Crystals that contain selenium, calculated effective electron mass, effective hole mass and band gap

The following table contains calculated values of the effective electron mass, effective hole mass and band gap for 9 crystals that contain selenium. The calculations were carried out in Elk 10.4.9 with LDA. Relaxation of the crystal structures had been carried out with rev-vdW-DF2 in advance. It is usual for band gaps obtained with LDA to be smaller than those measured.

| crystal | structure | electron mass (mₑ) | hole mass (mₑ) | band gap (eV) |
|---|---|---|---|---|
| CrWSe4 | P-6m2 | 1.344 | 1.5 | 0.332 |
| MoTeSe | P6_3mc | 0.538 | 1.2 | 0.629 |
| Sc2Ge2Se5 | P-3m1 | 0.224 | 0.8 | 0.718 |
| Ge2SeS | Pmc2_1 | 0.239 | 0.4 | 0.840 |
| GeSnSe2 | Pmc2_1 | 0.253 | 0.4 | 0.537 |
| Sn2SeS | Pmc2_1 | 0.177 | 0.3 | 0.562 |
| Ge2SeS | Pmn2_1 | 0.276 | 0.3 | 0.741 |
| Pb2SeS | Amm2 | 0.148 | 0.2 | 0.650 |
| Ge4TeSe3 | P4mm | 0.203 | 0.1 | 0.347 |

CrWSe4 is found to have the largest effective electron mass in the table (1.344 mₑ), while Pb2SeS has the smallest (0.148 mₑ). A larger effective hole mass tends to go with a larger effective electron mass in this table. Sc2Ge2Se5 and Ge2SeS (Pmn2_1) run against this tendency. Although Sc2Ge2Se5 has the larger effective hole mass (0.8 mₑ, compared with 0.3 mₑ for Ge2SeS (Pmn2_1)), its effective electron mass of 0.224 mₑ is smaller than the 0.276 mₑ of Ge2SeS (Pmn2_1).